We calculated the maximum atomic spin moments of 14 crystals that contain oxygen with PBEsol as implemented in ABINIT, and the table that follows reports the values obtained. Unlike the other columns, the mean atomic mass was not calculated but derived from the formula of each crystal.

```json
[
  {"crystal": "LiCrO2 (R-3m)", "max. spin moment of an atom (μB)": 2.68, "mean atomic mass (u)": 23},
  {"crystal": "Li4NbCo3O8 (R-3m)", "max. spin moment of an atom (μB)": 2.69, "mean atomic mass (u)": 27},
  {"crystal": "YTiAl2O6 (I-42m)", "max. spin moment of an atom (μB)": 0.77, "mean atomic mass (u)": 29},
  {"crystal": "TiMnO3 (R-3)", "max. spin moment of an atom (μB)": 4.12, "mean atomic mass (u)": 30},
  {"crystal": "TiAlGa2O6 (R3)", "max. spin moment of an atom (μB)": 0.74, "mean atomic mass (u)": 31},
  {"crystal": "Li4TaCo3O8 (R-3m)", "max. spin moment of an atom (μB)": 2.69, "mean atomic mass (u)": 32},
  {"crystal": "GaFeO3 (R3c)", "max. spin moment of an atom (μB)": 3.99, "mean atomic mass (u)": 35},
  {"crystal": "CaRuO3 (Pnma)", "max. spin moment of an atom (μB)": 0.87, "mean atomic mass (u)": 38},
  {"crystal": "V3WO8 (P2/m)", "max. spin moment of an atom (μB)": 1.23, "mean atomic mass (u)": 39},
  {"crystal": "CePO4 (P6_222)", "max. spin moment of an atom (μB)": 0.98, "mean atomic mass (u)": 39},
  {"crystal": "CdCo3O4 (Pm-3m)", "max. spin moment of an atom (μB)": 2.57, "mean atomic mass (u)": 44},
  {"crystal": "TiTaO4 (Cmmm)", "max. spin moment of an atom (μB)": 0.39, "mean atomic mass (u)": 49},
  {"crystal": "TaFeSn2O6 (Fm-3m)", "max. spin moment of an atom (μB)": 3.99, "mean atomic mass (u)": 57},
  {"crystal": "LaCeO3 (P3m1)", "max. spin moment of an atom (μB)": 0.83, "mean atomic mass (u)": 65}
]
```

Within the table, TiMnO3 has the largest maximum atomic spin moment, at 4.12 μB, while TiTaO4 has the smallest, at 0.39 μB. Across this table, the maximum atomic spin moment and the mean atomic mass show no clear relation to each other.